**Net spin moment per atom and band gap of sheets that contain manganese**

For 9 sheets that contain manganese, the net spin moment per atom and band gap were calculated with HSE06 using VASP 6.6.1, and the results are collected in the table below. Each structure had already been relaxed with PBEsol, and these calculations were performed on the resulting geometries.

\begin{tabular}{lrr}
\hline
crystal & net moment per atom (μB) & band gap (eV) \\
\hline
MgMnH4O4 & 0.5 & 1.90 \\
MnBiSbTe4 & 0.7 & 1.08 \\
MnFeP2Se6 & 0.9 & 0.00 \\
MnNi2Cl6 & 1.0 & 3.69 \\
MnICl & 1.7 & 3.04 \\
MnFeTe2 & 1.6 & 0.00 \\
MnFeP2O6 & 0.9 & 0.00 \\
Mn2TeSe & 1.4 & 0.00 \\
MnFeP2S6 & 0.9 & 0.00 \\
\hline
\end{tabular}

At 1.7 μB, the net spin moment per atom of MnICl exceeds that of every other entry, and at 0.5 μB, the net spin moment per atom of MgMnH4O4 is below all the rest. There is no evident trend linking the net spin moment per atom to the band gap across these entries.